What follows is a table of mean nearest-neighbour distance and band gap for 14 crystals that contain sodium, computed with VASP at the LAK level. The mean atomic mass listed here follows from the formula and is therefore independent of the calculations.

```json
[
  {"crystal": "NaCNO", "structure": "R3m", "mean atomic mass (u)": 16, "mean nearest-neighbour distance (Å)": 1.4994, "band gap (eV)": 4.75},
  {"crystal": "NaCoO2", "structure": "R-3m", "mean atomic mass (u)": 28, "mean nearest-neighbour distance (Å)": 2.0490, "band gap (eV)": 2.12},
  {"crystal": "Na2MoO4", "structure": "spinel", "mean atomic mass (u)": 29, "mean nearest-neighbour distance (Å)": 1.9472, "band gap (eV)": 4.84},
  {"crystal": "NaLi2Sb", "structure": "Heusler", "mean atomic mass (u)": 40, "mean nearest-neighbour distance (Å)": 2.9585, "band gap (eV)": 1.18},
  {"crystal": "Na2TaNbO6", "structure": "Pmm2", "mean atomic mass (u)": 42, "mean nearest-neighbour distance (Å)": 2.0335, "band gap (eV)": 2.57},
  {"crystal": "Na2CaIN", "structure": "P4/mmm", "mean atomic mass (u)": 45, "mean nearest-neighbour distance (Å)": 2.6174, "band gap (eV)": 0.57},
  {"crystal": "Na3Sb", "structure": "P6_3/mmc", "mean atomic mass (u)": 48, "mean nearest-neighbour distance (Å)": 3.1023, "band gap (eV)": 1.23},
  {"crystal": "NaAs", "structure": "P4/mmm", "mean atomic mass (u)": 49, "mean nearest-neighbour distance (Å)": 2.9703, "band gap (eV)": 0.00},
  {"crystal": "NaAs", "structure": "zinc blende", "mean atomic mass (u)": 49, "mean nearest-neighbour distance (Å)": 2.8382, "band gap (eV)": 0.00},
  {"crystal": "Na2IBr", "structure": "P4/mmm", "mean atomic mass (u)": 63, "mean nearest-neighbour distance (Å)": 3.0867, "band gap (eV)": 4.68},
  {"crystal": "NaNbSe2", "structure": "P6_3/mmc", "mean atomic mass (u)": 68, "mean nearest-neighbour distance (Å)": 2.7361, "band gap (eV)": 0.78},
  {"crystal": "Na2MgPb", "structure": "P6_3/mmc", "mean atomic mass (u)": 69, "mean nearest-neighbour distance (Å)": 3.1807, "band gap (eV)": 0.00},
  {"crystal": "NaPt3B", "structure": "P6/mmm", "mean atomic mass (u)": 124, "mean nearest-neighbour distance (Å)": 2.2885, "band gap (eV)": 0.00},
  {"crystal": "NaAlPt3", "structure": "P6/mmm", "mean atomic mass (u)": 127, "mean nearest-neighbour distance (Å)": 2.6211, "band gap (eV)": 0.00}
]
```

Across the table, crystals with a larger band gap tend to have a lower mean atomic mass, although the trend is not strict. Set against NaLi2Sb, Na2IBr breaks the pattern: with 4.68 eV its band gap is larger than the 1.18 eV of NaLi2Sb, but with 63 u its mean atomic mass is higher than the 40 u of NaLi2Sb. In addition, the data set shows NaNbSe2 with a larger band gap than NaAs (P4/mmm) (0.78 eV and 0.00 eV, respectively), and NaNbSe2 still ends up with a higher mean atomic mass, 68 u as opposed to 49 u. For the 4 crystals that contain oxygen, the mean band gap comes to 3.57 eV, against 0.84 eV for the other entries. The band gap hardly separates NaCNO (4.75 eV) from Na2IBr (4.68 eV), while the mean atomic mass does: 16 u against 63 u.